Calculations with WC in GPAW gave the volumes per atom of 17 crystals that contain lithium, which are collected in the table. The mean atomic mass in the table is not a result of the calculations. It follows directly from the chemical formula.

```
crystal              volume per atom (Å³)  mean atomic mass (u)
LiBiBr6 (R-3)                        28.8                  86.9
SrLi4Se2I2 (P4/mmm)                  27.7                  58.6
LiAl3Ag2Te6 (P31m)                   26.1                  89.1
Li2IBr (P4/mmm)                      23.2                  55.2
LiGaS2 (I-42d)                       20.1                  35.2
LiBr (rock salt)                     20.0                  43.4
Li4ZnCd3As4 (P-43m)                  19.4                  60.8
LiHg (CsCl type)                     17.7                 103.8
LiCl (CsCl type)                     16.8                  21.2
LiAs (P4/mmm)                        16.0                  40.9
LiAu (CsCl type)                     14.7                 102.0
Li4NCl (R-3m)                        12.7                  12.9
LiNbO3 (R-3)                         11.1                  29.6
Li2NbF6 (P-31m)                      11.0                  24.5
Li8HfO6 (R-3)                         9.0                  22.0
LiH (rock salt)                       8.1                   4.0
LiFeH4 (Cmmm)                         7.3                  11.1
```

Of all entries, LiBiBr6 has the largest volume per atom (28.8 Å³) and LiFeH4 the smallest (7.3 Å³). The data show that a higher mean atomic mass is usually found alongside a larger volume per atom.

Compared with LiAu, LiGaS2 has a larger volume per atom, 20.1 Å³ against 14.7 Å³. Its mean atomic mass, however, is lower: 35.2 u against 102.0 u. Likewise, SrLi4Se2I2 has the larger volume per atom when compared with LiHg, with 27.7 Å³ against 17.7 Å³. Its mean atomic mass is nevertheless lower: 58.6 u for SrLi4Se2I2 and 103.8 u for LiHg. For the 3 entries that contain bromine, the mean volume per atom comes to 24.0 Å³. The rest of the table averages 15.6 Å³.